**Bulk modulus and volume per atom calculated for crystals that contain gallium**

The bulk modulus and volume per atom shown here were obtained from MACE-MPA-0+D3(BJ) calculations in MACE for 13 crystals that contain gallium.

| crystal | structure | bulk modulus (GPa) | volume per atom (Å³) |
|---|---|---|---|
| Sc2AlGa2N5 | C2/m | 216 | 10.042 |
| LaGaO3 | cubic perovskite | 198 | 11.752 |
| Mg2Zn4GaIn3O12 | Pm | 126 | 12.607 |
| YGaInN3 | Cm | 126 | 14.760 |
| Ga3B2SbAs4 | R3m | 68 | 19.695 |
| AlGa5As6 | C222 | 76 | 22.839 |
| AlGa5SbAs5 | P2 | 69 | 23.682 |
| AlGa3SbAs3 | R3m | 67 | 24.163 |
| Ga5In3TeSe7 | Cm | 33 | 27.387 |
| GaIn4As5 | R3m | 58 | 27.621 |
| GaAlSb2 | Cm | 58 | 28.751 |
| Al6GaSb7 | R3m | 61 | 28.895 |
| GaInSb2 | R3m | 48 | 31.722 |

Sc2AlGa2N5 had the highest bulk modulus of all the crystals, 216 GPa, whereas the bulk modulus of Ga5In3TeSe7 was the lowest, 33 GPa. I found that a higher bulk modulus usually went together with a smaller volume per atom. Al6GaSb7 and Ga5In3TeSe7 went against this. With 61 GPa, Al6GaSb7 had a higher bulk modulus than Ga5In3TeSe7, which had 33 GPa. Even so, the volume per atom of Al6GaSb7, 28.895 Å³, was larger than that of Ga5In3TeSe7, 27.387 Å³. For the 6 crystals that contain antimony, the mean bulk modulus came to 62 GPa, compared with 119 GPa for all the others.